For 14 crystals that contain manganese, the volume per atom, net spin moment per atom and band gap on the k-point mesh were computed with PBE+U in VASP 6.6.1, and the results appear in the table. Zero stands for any gap under 0.1 eV.

```
crystal              volume per atom (Å³)  net moment per atom (μB)  gap on the k-point mesh (eV)
Sr2MnCu2O5 (Cmmm)                    14.2                       0.0                          0.40
RbK2MnF7 (P4/mbm)                    16.9                       0.3                          1.66
Mn7TlO12 (Im-3)                      10.8                       1.3                          0.00
LaMnSi2O7 (Cmme)                     11.9                       0.0                          1.61
Li2ZrMnF8 (I-4)                      11.3                       0.4                          4.97
MgMn4O9 (P4/n)                       10.1                       0.9                          0.00
BaLa2Mn2O7 (Cmcm)                    13.8                       0.7                          0.00
Mn4CdCoO8 (F-43m)                    11.9                       0.9                          0.00
V3MnF14 (C2/m)                       16.1                       0.2                          0.75
Mn4FeNiO8 (P1)                       11.3                       0.7                          0.21
Li2Mn2B2O7 (P2_1/m)                  10.4                       0.6                          0.90
Mg2MnFe2O5 (P1)                      10.3                       0.0                          2.28
La4MnFeO8 (Cmmm)                     14.5                       0.1                          0.35
MnCo2MoO8 (C2/m)                     12.3                       0.4                          0.15
```

Where the net spin moment per atom was larger, the band gap on the k-point mesh was usually smaller. The tendency did not hold for Li2ZrMnF8 and Sr2MnCu2O5. Although Li2ZrMnF8 had the larger net spin moment per atom, 0.4 μB against 0.0 μB, its band gap on the k-point mesh was larger (4.97 eV against 0.40 eV). The comparison of Li2Mn2B2O7 with La4MnFeO8 turned up a further case. The net spin moment per atom of Li2Mn2B2O7 was larger (0.6 μB versus 0.1 μB), and yet the band gap on the k-point mesh of Li2Mn2B2O7 was larger (0.90 eV versus 0.35 eV).